### Computed maximum atomic spin moment and surface energy in films that contain chromium

Calculations with PBEsol in GPAW give the maximum atomic spin moment and surface energy of the 10 films that contain chromium listed here.

| crystal | crystal structure | film | max. spin moment of an atom (μB) | surface energy (J/m²) |
|---|---|---|---|---|
| CrSi2(0001) | P6_222 | 4.2 Å | 1.44 | 2.2 |
| CrF3(10-10) | R-3c | 5.7 Å | 2.75 | 1.1 |
| CrSnO4(100) | Cmmm | 6.5 Å | 1.97 | 1.0 |
| CrPdSb2(10-10) | P-3m1 | 7.1 Å | 2.86 | 0.9 |
| CrAgS2(11-20) | R3m | 5.2 Å | 2.78 | 0.8 |
| Cr2CN(0001) | P-3m1 | 8.1 Å | 0.00 | 0.8 |
| CrTe(11-20) | NiAs type | 10.1 Å | 3.18 | 0.7 |
| MnCrTe2(10-10) | P-3m1 | 14.2 Å | 3.69 | 0.6 |
| CrPtTe4(10-10) | P-3m1 | 3.4 Å | 3.31 | 0.5 |
| CrCdSe2(11-20) | R3m | 4.2 Å | 3.33 | 0.3 |

The highest surface energy in the table belongs to CrSi2(0001) (2.2 J/m²), the lowest to CrCdSe2(11-20) (0.3 J/m²). There is a tendency for the surface energy to be lower where the maximum atomic spin moment is larger. CrF3(10-10) and Cr2CN(0001) go against this tendency. The maximum atomic spin moment of CrF3(10-10) is larger (2.75 μB against 0.00 μB), while its surface energy is higher: 1.1 J/m² against 0.8 J/m².